# Crystals of space group P3m1 and their densities of states near the Fermi level

Below, the table shows the densities of states near the Fermi level of 9 crystals of space group P3m1, as we calculate them with r2SCAN+rVV10 in VASP. We first relax all structures with r2SCAN and then carry out the calculations on them. The column for mean atomic mass needs no calculation, since the formula alone determines it.

| crystal | mean atomic mass (u) | DOS within 0.2 eV of the Fermi level (states/eV per atom) |
|---|---|---|
| Co7Ir3 | 98.92 | 0.9 |
| CrWMoN3 | 62.30 | 0.7 |
| VCrWN3 | 54.80 | 0.6 |
| HfTi3Al2C2 | 50.01 | 0.3 |
| Zr2Hf2CN3 | 74.18 | 0.2 |
| Ga4SbN3 | 55.33 | 0.1 |
| Si4GeSnC4 | 35.17 | 0.1 |
| Ga4AsN3 | 49.48 | 0.1 |
| Ga4PN3 | 43.99 | 0.1 |

- Most crystals follow one pattern here: the higher the density of states near the Fermi level, the higher the mean atomic mass.
- Compared with Zr2Hf2CN3, VCrWN3 goes against the trend. It has a higher density of states near the Fermi level, 0.6 states/eV per atom instead of 0.2 states/eV per atom, and still its mean atomic mass of 54.80 u is lower than the 74.18 u of Zr2Hf2CN3.
- The 3 crystals that contain gallium have a mean density of states near the Fermi level of 0.1 states/eV per atom, while the others average 0.5 states/eV per atom.